The volume per atom, formation energy and density of crystals of space group I4/mmm

Calculations with PBEsol in CP2K supplied the volume per atom, formation energy and density for the 13 crystals of space group I4/mmm listed here. Unlike the other columns, the mean atomic mass was not calculated but derived from each formula.

| crystal | mean atomic mass (u) | volume per atom (Å³) | formation energy (eV/atom) | density (g/cm³) |
|---|---|---|---|---|
| CdPb3Se2S2 | 119.51 | 26.55 | −0.519 | 7.476 |
| Sn5Se4O | 92.54 | 25.51 | −0.461 | 6.024 |
| Hg2Sn2PbS5 | 100.61 | 23.58 | −0.348 | 7.084 |
| BaZn2As2 | 83.59 | 22.83 | −0.630 | 6.080 |
| SrPd2P2 | 72.48 | 17.36 | −0.852 | 6.932 |
| ZrNi2Si2 | 52.96 | 13.49 | −0.887 | 6.518 |
| Sr2VO4 | 41.45 | 13.07 | −2.863 | 5.268 |
| Ca2GeO4 | 30.97 | 11.92 | −2.509 | 4.315 |
| MgIn2O4 | 45.42 | 11.77 | −1.416 | 6.407 |
| HfW2N3 | 98.03 | 10.38 | −0.731 | 15.678 |
| W2MoN3 | 84.28 | 10.16 | −0.355 | 13.780 |
| TiTa2N3 | 75.30 | 10.07 | −1.507 | 12.422 |
| Hf3Ti2O10 | 52.75 | 9.95 | −3.337 | 8.803 |

Broadly speaking, formation energy and mean atomic mass increase together in this table. The trend fails for ZrNi2Si2 against TiTa2N3: ZrNi2Si2 leads in formation energy (−0.887 eV/atom against −1.507 eV/atom), but its mean atomic mass is lower (52.96 u against 75.30 u). Ca2GeO4 and Hf3Ti2O10 form another exception: Ca2GeO4 has the higher formation energy (−2.509 eV/atom against −3.337 eV/atom), yet its mean atomic mass of 30.97 u is lower than the 52.75 u of Hf3Ti2O10. The 5 crystals that contain oxygen have a mean formation energy of −2.117 eV/atom, the others one of −0.729 eV/atom. The spread in formation energy is bounded by Hf3Ti2O10, at −3.337 eV/atom, and Hg2Sn2PbS5, at −0.348 eV/atom.